Here are the calculated minimum direct gaps of 11 crystals of space group P4mm. Method: PBE, run in FLEUR. Before the calculations, the structures were relaxed with PBEsol. Mean atomic masses come from the formulas, not from the calculations.

```
crystal     minimum direct gap (eV)  mean atomic mass (u)
Mg2Ag2CS                       0.43                 51.40
Na2Zn2SiSe                     0.45                 47.30
CsNa2CuSe2                     0.50                 66.73
Li2Mg2CS                       1.33                 17.76
TiSnO3                         2.16                 42.91
BaTiO3                         2.23                 46.64
SrTiO3                         2.30                 36.70
KNbO3                          2.47                 36.00
TiGeO3                         2.62                 33.70
CaTiO3                         2.87                 27.19
Ca2ZrTiO6                      3.11                 31.52
```

The minimum direct gap is largest for Ca2ZrTiO6, with 3.11 eV, and smallest for Mg2Ag2CS, with 0.43 eV. The minimum direct gap and the mean atomic mass mostly run against each other: a larger minimum direct gap usually means a lower mean atomic mass. Not all crystals follow this. KNbO3 has a larger minimum direct gap than Li2Mg2CS, 2.47 eV against 1.33 eV. Its mean atomic mass, 36.00 u, is still higher than the 17.76 u of Li2Mg2CS. Going down the group gives a steady fall in minimum direct gap: CaTiO3 2.87 eV, SrTiO3 2.30 eV, BaTiO3 2.23 eV. For the 7 crystals that contain oxygen, the minimum direct gap averages 2.54 eV. The remaining crystals average 0.68 eV.